### Films with (010) faces: calculated work function, density of states near the Fermi level and surface energy

For 8 films with (010) faces, the work function, density of states near the Fermi level and surface energy were calculated with PBEsol. The program used was Quantum ESPRESSO. The table below shows the results.

<table>
<tr><th>crystal</th><th>crystal structure</th><th>film</th><th>work function (eV)</th><th>DOS within 0.2 eV of the Fermi level (states/eV per atom)</th><th>surface energy (J/m²)</th></tr>
<tr><td>CoB4(010)</td><td>Pnnm</td><td>8.0 Å</td><td>5.528</td><td>0.320</td><td>3.506</td></tr>
<tr><td>MoP2(010)</td><td>Cmc2_1</td><td>22.3 Å</td><td>4.847</td><td>0.217</td><td>1.589</td></tr>
<tr><td>TaNbW2Si8(010)</td><td>Cmm2</td><td>8.0 Å</td><td>4.348</td><td>0.507</td><td>2.408</td></tr>
<tr><td>TiSi(010)</td><td>Pnma</td><td>5.4 Å</td><td>4.159</td><td>0.611</td><td>2.176</td></tr>
<tr><td>Zr2GaBi(010)</td><td>Amm2</td><td>3.9 Å</td><td>4.047</td><td>1.308</td><td>1.547</td></tr>
<tr><td>InPb(010)</td><td>C2/m</td><td>6.9 Å</td><td>3.904</td><td>0.565</td><td>0.446</td></tr>
<tr><td>ZrTaN2(010)</td><td>C2/m</td><td>4.6 Å</td><td>3.845</td><td>0.717</td><td>2.637</td></tr>
<tr><td>ZrSi(010)</td><td>Cmcm</td><td>14.8 Å</td><td>3.263</td><td>0.713</td><td>2.249</td></tr>
</table>

Of all crystals in the table, CoB4(010) has the largest work function and ZrSi(010) the smallest. In general, the density of states near the Fermi level is lower where the work function is larger, although there are exceptions. The tendency does not hold for Zr2GaBi(010) and ZrSi(010). For Zr2GaBi(010), the work function is 4.047 eV and the density of states near the Fermi level is 1.308 states/eV per atom. For ZrSi(010), they are 3.263 eV and 0.713 states/eV per atom. So Zr2GaBi(010) has the larger work function but the higher density of states near the Fermi level. For the 3 crystals that contain zirconium, the mean work function is 3.718 eV, compared with 4.557 eV for the others.